For 8 films that contain silicon, the electron affinity, ionisation energy and minimum direct gap were computed at the revTPSS level in VASP and are listed here. The structures used here had been relaxed beforehand with PBEsol.

| crystal | crystal structure | film | electron affinity (eV) | ionisation energy (eV) | minimum direct gap (eV) |
|---|---|---|---|---|---|
| TiSiO4(100) | Cmmm | 15.6 Å | 6.46 | 7.5 | 1.1 |
| Si15Sb2N18(0001) | – | 7 Å, Sb at the surface | 3.66 | 5.3 | 1.6 |
| SnSiO4(010) | Cmmm | 16.1 Å | 5.50 | 7.1 | 1.7 |
| Si3N4(0001) | – | 7 Å, N at the surface | 3.72 | 5.8 | 2.1 |
| Mg2SiSnO6(100) | – | 10 Å, Sn at the surface | 3.84 | 6.4 | 2.5 |
| SiO2(100) | P4_12_12 | 10.1 Å | 4.51 | 7.1 | 2.6 |
| MgSiO3(100) | – | 10 Å, Si at the surface | 3.08 | 6.5 | 3.4 |
| NaSi2N3(110) | Cmc2_1 | 9.5 Å | 1.22 | 4.4 | 3.4 |

As a tendency, a larger minimum direct gap went with a smaller electron affinity in this table. SiO2(100) and Si15Sb2N18(0001) went against the tendency. The minimum direct gap was larger for SiO2(100) (2.6 eV) than for Si15Sb2N18(0001) (1.6 eV), while the electron affinity of SiO2(100) (4.51 eV) was larger than that of Si15Sb2N18(0001) (3.66 eV).